# Calculated formation energy, density and maximum zone-centre phonon frequency without LO shift of crystals that contain germanium

Each row holds one of 9 crystals that contain germanium, together with its formation energy, density and maximum zone-centre phonon frequency without LO shift. The values come from SevenNet-0 calculations run in SevenNet.

```
crystal      structure  formation energy (eV/atom)  density (g/cm³)  max. phonon at Γ, no LO shift (cm⁻¹)
Cs4TiGeCl12       R-3m                      −1.723            3.003                                328.75
GaInGeO4           R3m                      −1.467            5.579                                615.35
Pt2SiGe         Pmc2_1                      −0.575           12.447                                366.22
TiNbSi3Ge           C2                      −0.528            5.487                                308.04
Ta3V7Ge6         P-62m                      −0.382            9.338                                257.26
Zr4Cu4HgGe        Cmmm                      −0.305            8.546                                244.60
Si6GeC7            R3m                      −0.176            3.591                                833.21
Hf6GeSnC6          R3m                      −0.124            9.169                                588.48
Ge3Sn2Pb3           Pm                       0.197            6.449                                189.58
```

In this table, maximum zone-centre phonon frequency without LO shift and density show no clear relation. At the top end of the density range stands Pt2SiGe with 12.447 g/cm³. The bottom end is Cs4TiGeCl12 with 3.003 g/cm³.